Using the unnamed code with PBEsol, the phonon-limited resistivity at 300 K, basal-plane Drude plasma energy, bulk modulus and formation energy were calculated for 12 crystals of space group P4/mmm, and the table below presents them side by side.

<table>
<tr><th>crystal</th><th>resistivity from phonons at 300 K (μΩ cm)</th><th>basal-plane Drude plasma energy (eV)</th><th>bulk modulus (GPa)</th><th>formation energy (eV/atom)</th></tr>
<tr><td>In4NiCu</td><td>5.10</td><td>7.6</td><td>83.5</td><td>-0.0958</td></tr>
<tr><td>HfTiGe2</td><td>43.08</td><td>2.5</td><td>120.2</td><td>-0.5591</td></tr>
<tr><td>Ti2InW</td><td>32.79</td><td>4.0</td><td>145.9</td><td>-0.2125</td></tr>
<tr><td>Ti2CuW</td><td>27.29</td><td>4.9</td><td>164.6</td><td>-0.0767</td></tr>
<tr><td>NbAl3Ni2</td><td>13.21</td><td>4.9</td><td>166.3</td><td>-0.5617</td></tr>
<tr><td>HfMoSi4</td><td>20.33</td><td>5.4</td><td>175.8</td><td>-0.5225</td></tr>
<tr><td>MgNbPt2</td><td>9.16</td><td>5.5</td><td>176.5</td><td>-0.7575</td></tr>
<tr><td>Ta3AlRu2</td><td>46.79</td><td>4.6</td><td>202.4</td><td>-0.2346</td></tr>
<tr><td>TiTaW2</td><td>12.23</td><td>7.9</td><td>233.3</td><td>-0.0131</td></tr>
<tr><td>NbMo5</td><td>5.23</td><td>7.9</td><td>263.8</td><td>-0.0588</td></tr>
<tr><td>ZrTiN2</td><td>19.93</td><td>7.8</td><td>277.0</td><td>-1.8473</td></tr>
<tr><td>Rh2WMo</td><td>6.85</td><td>7.5</td><td>309.3</td><td>-0.1986</td></tr>
</table>

On the whole, the phonon-limited resistivity at 300 K and the basal-plane Drude plasma energy move in opposite directions: where the phonon-limited resistivity at 300 K is higher, the basal-plane Drude plasma energy is mostly lower, with some exceptions. Compare ZrTiN2 with MgNbPt2: ZrTiN2 has the higher phonon-limited resistivity at 300 K, 19.93 μΩ cm against 9.16 μΩ cm, while its basal-plane Drude plasma energy of 7.8 eV is higher than the 5.5 eV of MgNbPt2.